**Crystals that contain oxygen compared by band gap and maximum atomic spin moment**

The following table gives calculated band gap and maximum atomic spin moment for 14 crystals that contain oxygen. The calculations used mBJ and were carried out in VASP 6.6.1. Keep in mind that the geometries come from an earlier relaxation with PBE. The mean atomic mass is listed for reference only. It is taken from the formula and was not calculated.

```
crystal    structure  mean atomic mass (u)  band gap (eV)  max. spin moment of an atom (μB)
LiMnPO4         Fdd2                  22.4            3.9                               4.7
VAl3O6            R3                  22.8            3.2                               1.8
HfTiMn2O6         R3                  43.2            2.4                               4.6
GaFe3O6           R3                  33.3            2.2                               4.1
CuWO4            P-1                  51.9            2.1                               0.8
Cr3FeO6           R3                  30.8            2.0                               4.1
CuCrO2          C2/m                  36.9            2.0                               2.7
HfFe2PbO6         R3                  59.3            1.9                               4.0
YTiAl2O6       I-42m                  28.7            1.7                               0.9
MnSnO3           R-3                  44.3            1.6                               4.6
Mn3TeO6          R-3                  38.8            1.4                               4.5
MnGeO4          Cmmm                  31.9            1.4                               2.6
MnSiO4          Cmmm                  24.5            1.1                               2.6
MnPbO4          Cmmm                  54.4            0.4                               2.6
```

The maximum atomic spin moment spans a range from 0.8 μB for CuWO4 up to 4.7 μB for LiMnPO4. In this table, band gap and maximum atomic spin moment show no clear relation to each other.

These results do not establish that each crystal can be made. Some of them exist only as calculated structures.